For 14 crystals that contain gallium, effective electron mass and effective hole mass as calculated with GLLB-SC using GPAW. Geometries come from a relaxation with PBEsol. Mean atomic mass comes from the formula alone.

| crystal | structure | mean atomic mass (u) | electron mass (mₑ) | hole mass (mₑ) |
|---|---|---|---|---|
| GaAgTe2 | I-42d | 108.20 | 0.06 | 0.14 |
| AlGa2Sb3 | P3m1 | 88.62 | 0.04 | 0.09 |
| Al3GaSb3As | Cm | 73.86 | 0.09 | 0.18 |
| GaIn3P4 | P-43m | 67.26 | 0.10 | 0.21 |
| Ga3AlAs4 | P3m1 | 66.98 | 0.10 | 0.18 |
| GaInP2 | P-4m2 | 61.62 | 0.12 | 0.22 |
| Ga2InP3 | P3m1 | 57.86 | 0.12 | 0.25 |
| Ga2InN3 | P3m1 | 49.38 | 0.13 | 0.38 |
| Ga3P2N | Cc | 47.52 | 0.15 | 0.35 |
| YGa4InN6 | P3m1 | 47.22 | 0.18 | 0.69 |
| GaAlP2 | P3m1 | 39.66 | 0.30 | 0.37 |
| GaAlP2 | R3m | 39.66 | 0.28 | 0.35 |
| Sc2GaN3 | P-3m1 | 33.61 | 0.45 | 0.79 |
| AlGaO3 | R-3 | 28.94 | 0.38 | 1.78 |

Mostly, a crystal with a larger effective hole mass also has a larger effective electron mass. Ga2InN3 and GaAlP2 (R3m) go against this. Ga2InN3 has the larger effective hole mass (0.38 mₑ against 0.35 mₑ) but a smaller effective electron mass (0.13 mₑ against 0.28 mₑ). The tendency also fails for YGa4InN6 and GaAlP2 (P3m1): with a larger effective hole mass than GaAlP2 (P3m1) (0.69 mₑ against 0.37 mₑ), YGa4InN6 still has a smaller effective electron mass (0.18 mₑ against 0.30 mₑ). Effective hole mass ranges from 0.09 mₑ for AlGa2Sb3 to 1.78 mₑ for AlGaO3.